Table of Fermi velocity, mean nearest-neighbour distance and density of states near the Fermi level for crystals that contain tantalum

I ran r2SCAN-L calculations in VASP for 13 crystals that contain tantalum and collected their Fermi velocity, mean nearest-neighbour distance and density of states near the Fermi level in the table below. Mean atomic mass is fixed by the formula, so it is not a result of these calculations.

| crystal | structure | mean atomic mass (u) | mean Fermi velocity (×10⁵ m/s) | mean nearest-neighbour distance (Å) | DOS within 0.2 eV of the Fermi level (states/eV per atom) |
|---|---|---|---|---|---|
| TaRu | Cmmm | 141.0 | 4.349 | 2.7167 | 0.87 |
| TaO | rock salt | 98.5 | 7.752 | 2.2447 | 0.66 |
| TaVC2 | R-3m | 64.0 | 4.654 | 2.1503 | 0.43 |
| HfTaCN | R3m | 96.4 | 7.466 | 2.2342 | 0.30 |
| ZrTaC2 | R-3m | 74.0 | 7.208 | 2.2709 | 0.29 |
| Ta2SiGe | Cmmm | 115.7 | 7.374 | 2.5858 | 0.42 |
| TaNbC2 | R-3m | 74.5 | 7.176 | 2.2344 | 0.35 |
| TaNbCN | R3m | 75.0 | 7.608 | 2.1930 | 0.29 |
| TaGe | rock salt | 126.8 | 5.821 | 2.6240 | 0.62 |
| TaC | rock salt | 96.5 | 9.433 | 2.2375 | 0.32 |
| TaNbCN | Pmm2 | 75.0 | 3.581 | 2.2360 | 0.57 |
| HfTaC2 | R-3m | 95.9 | 7.396 | 2.2614 | 0.28 |
| TiTaCN | Pmm2 | 63.7 | 2.558 | 2.2053 | 0.74 |

Crystals with a larger mean nearest-neighbour distance tend to have a higher mean atomic mass as well, though not in every case. An example against the trend: ZrTaC2 has a larger mean nearest-neighbour distance than HfTaCN, 2.2709 Å compared with 2.2342 Å, and still a lower mean atomic mass, 74.0 u compared with 96.4 u. Of all entries, TaRu shows the largest mean nearest-neighbour distance (2.7167 Å), while TaVC2 shows the smallest mean nearest-neighbour distance (2.1503 Å).